# The density of states near the Fermi level, surface energy and work function of films with (100) faces

The following table presents calculated values of the density of states near the Fermi level, surface energy and work function for 11 films with (100) faces. The calculations were performed in GPAW 26.7.0 with PBE.

| crystal | crystal structure | film | DOS within 0.2 eV of the Fermi level (states/eV per atom) | surface energy (J/m²) | work function (eV) |
|---|---|---|---|---|---|
| PdGe(100) | Pnma | 5.9 Å | 0.63 | 1.25 | 4.6 |
| CuSe2(100) | Pnnm | 5.1 Å | 0.62 | 0.35 | 5.1 |
| AlIn6(100) | C2/m | 11.7 Å | 0.50 | 0.32 | 3.9 |
| Zn2Al5(100) | C2/m | 9.4 Å | 0.43 | 0.81 | 4.0 |
| PdIr4(100) | C2/m | 7.9 Å | 1.32 | 2.49 | 5.3 |
| CuS2(100) | Pnnm | 11.8 Å | 0.46 | 0.40 | 5.2 |
| W2MoSi6(100) | C2/m | 7.9 Å | 0.58 | 2.37 | 4.5 |
| CoMoSi(100) | Pnma | 9.1 Å | 1.05 | 3.09 | 4.8 |
| VReSi4(100) | C2/m | 7.7 Å | 0.69 | 2.28 | 4.5 |
| TiSi(100) | Cmmm | 10.9 Å | 0.68 | 1.56 | 3.9 |
| Al2CoNi(100) | P2_1 | 9.2 Å | 0.64 | 1.79 | 4.5 |

Of the crystals in the table, PdIr4(100) has the highest density of states near the Fermi level (1.32 states/eV per atom) and Zn2Al5(100) the lowest (0.43 states/eV per atom). The surface energy and the density of states near the Fermi level tend to increase together: crystals with a higher surface energy mostly show a higher density of states near the Fermi level. W2MoSi6(100) departs from this tendency: its surface energy is higher than that of TiSi(100) (2.37 J/m² against 1.56 J/m²), yet its density of states near the Fermi level is lower (0.58 states/eV per atom against 0.68 states/eV per atom). Separating the 3 crystals that contain aluminium from the remainder gives mean values of the density of states near the Fermi level of 0.52 states/eV per atom and 0.75 states/eV per atom, respectively.